For 9 crystals that contain scandium, the shear modulus, bulk modulus, maximum zone-centre phonon frequency without LO shift and mean nearest-neighbour distance given below were calculated with SevenNet-l3i5+D3(BJ) using SevenNet.

```
crystal            shear modulus (GPa)  bulk modulus (GPa)  max. phonon at Γ, no LO shift (cm⁻¹)  mean nearest-neighbour distance (Å)
ScIn3O6 (R3)                     62.40              162.55                                 600.1                                 2.11
ScVPb2O6 (Amm2)                  27.88               84.77                                 777.9                                 1.98
YScTa2O8 (C2)                    65.17              158.73                                 801.1                                 1.96
YSc4N5 (C2/m)                   135.60              192.82                                 621.2                                 2.22
ScInN2 (P4/mmm)                 102.85              188.78                                 488.5                                 2.28
Sc4InN5 (I4/mmm)                125.40              203.31                                 593.9                                 2.23
ScAl3O6 (R3)                    116.53              219.24                                 719.0                                 1.89
LuScAl2O6 (P-3m1)                94.07              194.55                                 762.7                                 1.92
ScBiO4 (I-4)                      6.10                9.96                                 765.1                                 1.99
```

ScInN2 has the lowest maximum zone-centre phonon frequency without LO shift (488.5 cm⁻¹), and YScTa2O8 the highest (801.1 cm⁻¹). In most cases the maximum zone-centre phonon frequency without LO shift is lower where the mean nearest-neighbour distance is larger.

ScVPb2O6 departs from this: its mean nearest-neighbour distance is larger than that of ScAl3O6 (1.98 Å against 1.89 Å), yet its maximum zone-centre phonon frequency without LO shift is higher (777.9 cm⁻¹ against 719.0 cm⁻¹). The 3 crystals that contain indium have a mean maximum zone-centre phonon frequency without LO shift of 560.8 cm⁻¹, the others one of 741.2 cm⁻¹. The calculations do not establish whether all of these crystals can be made, and some of them exist only on paper.